## Band gap, layer spacing and mean nearest-neighbour distance for sheets that contain tin

Calculated band gap, layer spacing and mean nearest-neighbour distance of 11 sheets that contain tin are given below. Method: LDA. Program: SIESTA.

| crystal | form | band gap (eV) | layer spacing (Å) | mean nearest-neighbour distance (Å) |
|---|---|---|---|---|
| CuSn3O4 | 2 layers | 0.00 | 4.60 | 2.06 |
| Sn3PbO4 | 2 layers | 0.92 | 4.77 | 2.22 |
| PtSnS4 | 3 layers | 0.69 | 5.22 | 2.41 |
| TiSnS4 | 2 layers | 0.00 | 5.51 | 2.44 |
| SnS2 | 2 layers | 1.23 | 5.52 | 2.58 |
| TaSnSe4 | 2 layers | 0.00 | 5.82 | 2.59 |
| SnSeS | 4 layers | 0.66 | 5.74 | 2.64 |
| Sn2SeS | 2 layers | 0.64 | 5.64 | 2.66 |
| Sn2TeSeS2 | 2 layers | 0.00 | 5.87 | 2.66 |
| GeSnBi4Te8 | 2 layers | 0.51 | 13.61 | 3.03 |
| SnBiSbTe4 | parallel, Te over Bi | 0.48 | 14.03 | 3.06 |

In this table, band gap does not follow layer spacing in any clear way. For TaSnSe4 and SnSeS, layer spacing is almost the same (5.82 Å, 5.74 Å), while band gap is clearly not (0.00 eV, 0.66 eV).